This table contains distance to the site's neighbours and maximum atomic spin moment of 12 point defects in crystals that contain nitrogen. The values come from PBEsol calculations run in VASP.

```
crystal   crystal structure                                                             defect  mean distance to neighbours (Å)  max. spin moment of an atom (μB)
Ba2H3NO6              P-62m                                          K-doped, cell of 24 atoms                            2.915                             0.124
Sr2SiCN4               C2/m                                         Sb-doped, cell of 32 atoms                            1.910                             0.178
Si3Ge3N8               P31c                                         Sb-doped, cell of 28 atoms                            2.042                             0.188
AlN                wurtzite                                         Ge-doped, cell of 36 atoms                            2.004                             0.190
BN                        –                                  Si-doped, sheet, cell of 32 atoms                            1.716                             0.241
GaAl3N4                P3m1  C-doped, +3% biaxial strain in the (0001) plane, cell of 32 atoms                            1.978                             0.249
Y6ScAlN8               C2/m                                                            6.25% C                            2.394                             0.259
LaBN2                   P-1                                          C-doped, cell of 24 atoms                            1.512                             0.314
ZrHfVN3                P3m1                                          W-doped, cell of 24 atoms                            2.226                             0.484
Nb3VC2N2               P3m1                                                             25% Cl                            2.626                             1.039
MnN             zinc blende                                          S-doped, cell of 32 atoms                            2.182                             1.272
Fe2N                  P-31m                                                           5.56% Al                            1.982                             1.665
```

The largest distance to the site's neighbours in the table belongs to K-doped Ba2H3NO6 (2.915 Å), the smallest to C-doped LaBN2 (1.512 Å). Within this set, maximum atomic spin moment does not follow distance to the site's neighbours in any clear way.